Computed mean nearest-neighbour distance and surface energy of films that contain silicon

Using SevenNet with SevenNet-0, we calculated the mean nearest-neighbour distance and surface energy of 11 films that contain silicon, and the results are collected in the table.

| crystal | crystal structure | film | mean nearest-neighbour distance (Å) | surface energy (J/m²) |
|---|---|---|---|---|
| W2MoSi6(001) | C222 | 19.8 Å | 2.537 | 1.09 |
| TiSi2(010) | Fddd | 6.2 Å | 2.530 | 1.50 |
| ZrSi2(001) | Cmcm | 7.4 Å | 2.528 | 1.72 |
| PtSi(001) | Pnma | 8.9 Å | 2.440 | 0.82 |
| RuSi(001) | P2_13 | 9.4 Å | 2.401 | 1.18 |
| TiNiSi(010) | Pnma | 5.5 Å | 2.368 | 1.86 |
| Co2NiSi6(100) | Immm | 7.6 Å | 2.292 | 1.03 |
| K2SiF6(110) | Fm-3m | 8.8 Å | 1.958 | 0.19 |
| SiGeO4(110) | I4_1md | 6.5 Å | 1.778 | 0.82 |
| ZrSiO4(001) | I4_1/a | 13.3 Å | 1.747 | 0.82 |
| SiO2(101) | rutile | 4.5 Å | 1.606 | 0.61 |

At 2.537 Å, the mean nearest-neighbour distance of W2MoSi6(001) is the largest listed. SiO2(101) sits at the other end with 1.606 Å. Across the table, surface energy mostly increases along with mean nearest-neighbour distance, so a larger mean nearest-neighbour distance tends to mean a higher surface energy. Consider W2MoSi6(001) and TiNiSi(010). Although the mean nearest-neighbour distance of W2MoSi6(001) is larger (2.537 Å against 2.368 Å), its surface energy is lower: 1.09 J/m² against 1.86 J/m².